Maximum zone-centre phonon frequency without LO shift and effective electron mass across crystals that contain bromine

Here are 10 crystals that contain bromine with their maximum zone-centre phonon frequency without LO shift and effective electron mass. The values come from PBE calculations run in CP2K.

\begin{tabular}{lrr}
\hline
crystal & max. phonon at Γ, no LO shift (cm⁻¹) & electron mass (mₑ) \\
\hline
CsPbBr3 (cubic perovskite) & 73 & 0.215 \\
LiCuHBr (R3m) & 1685 & 0.277 \\
Ag2SeBr6 (Fm-3m) & 222 & 0.293 \\
KAuBr2 (P-3m1) & 134 & 0.313 \\
Sr2Br2O (Cmmm) & 380 & 0.330 \\
KInBr2 (P-3m1) & 123 & 0.402 \\
K2PtBr4 (P4/mmm) & 222 & 0.759 \\
KAgBr2 (P-3m1) & 139 & 0.311 \\
Cs2SnBr6 (Fm-3m) & 189 & 0.426 \\
CsKPdBr4 (Pmmm) & 238 & 1.042 \\
\hline
\end{tabular}

The maximum zone-centre phonon frequency without LO shift and the effective electron mass don't appear to be related in any obvious way here. The largest effective electron mass here belongs to CsKPdBr4, at 1.042 mₑ. The smallest effective electron mass belongs to CsPbBr3, at 0.215 mₑ. The 5 crystals that contain potassium have a mean effective electron mass of 0.565 mₑ. The rest come to 0.308 mₑ.